### Outward shift of the neighbours, maximum gap near the Fermi level, defect formation energy and maximum shift of a host atom across point defects in crystals that contain selenium

For 8 point defects in crystals that contain selenium the table gives outward shift of the neighbours, maximum gap near the Fermi level, defect formation energy and maximum shift of a host atom, each value calculated at the PBEsol level with VASP.

```
crystal,crystal structure,defect,mean outward shift of neighbours (Å),max. gap near the Fermi level (eV),defect formation energy (eV),max. shift of a host atom (Å)
CsAsSe2,P2_1/c,"Se vacancy (site 4 of 4), cell of 31 atoms",-0.37,0.934,1.040,2.29
Cd2HgTe2Se,P3m1,"Se vacancy, cell of 23 atoms",-0.04,0.395,2.589,0.78
ZrSe2,Pca2_1,"Zr vacancy, cell of 23 atoms",0.13,0.366,2.028,0.65
Sb4Te5Se,–,"Te vacancy (site 1 of 3), sheet, cell of 19 atoms",-0.08,0.386,1.447,0.35
CdCu2SiSe4,I-4,"Cd vacancy, cell of 31 atoms",-0.25,0.634,1.506,0.25
CdPb2SeS2,P3m1,"S vacancy (next to 6 Pb), cell of 23 atoms",-0.09,0.367,1.995,0.09
SeS,C2,"Se-on-S antisite (site 2 of 2), cell of 24 atoms",0.04,1.015,-0.160,0.06
InSb3Te3Se3,–,"Te-on-Se antisite (site 1 of 3), sheet, cell of 20 atoms",0.03,0.430,0.351,0.04
```

Looking across the table, a larger maximum gap near the Fermi level tends to come with a lower defect formation energy. Compare the Se vacancy in Cd2HgTe2Se with the S vacancy in CdPb2SeS2. The maximum gap near the Fermi level is larger for the Se vacancy in Cd2HgTe2Se (0.395 eV against 0.367 eV), but the defect formation energy of the Se vacancy in Cd2HgTe2Se is higher (2.589 eV against 1.995 eV). If you run down the column, the Se-on-S antisite in SeS has the largest maximum gap near the Fermi level at 1.015 eV, and the Zr vacancy in ZrSe2 has the smallest at 0.366 eV. Of the crystals here, 3 contain tellurium. Their mean maximum gap near the Fermi level is 0.404 eV, against 0.663 eV for the others.